# Ionisation energy and band gap of single layers

The table collects HSE06 results from VASP 6.6.1 for the ionisation energy and band gap of 11 single layers. Before these calculations, the crystal structures are relaxed with PBEsol.

| crystal | ionisation energy (eV) | band gap (eV) |
|---|---|---|
| WTeO | 4.061 | 0.9 |
| SnC | 4.942 | 2.0 |
| CdBiSbTe4 | 5.243 | 1.0 |
| Zr8Te3SeS12 | 5.496 | 0.5 |
| CuTe2I | 5.822 | 1.8 |
| MgSc2Se4 | 6.033 | 2.3 |
| HfSn2Se5S | 6.391 | 1.1 |
| Zr3Se2S4 | 6.436 | 1.4 |
| HgI2 | 6.824 | 2.9 |
| Na2ReI6 | 7.014 | 2.4 |
| RbF | 7.040 | 6.2 |

With 6.2 eV, RbF tops the table in band gap, and Zr8Te3SeS12 comes last with 0.5 eV. Crystals with a larger band gap tend to have a higher ionisation energy as well, although the trend is not strict. SnC departs from this trend: its band gap is larger than that of HfSn2Se5S (2.0 eV against 1.1 eV), yet its ionisation energy is lower (4.942 eV against 6.391 eV). The 4 crystals that contain tellurium have a mean band gap of 1.1 eV, and the others one of 2.6 eV.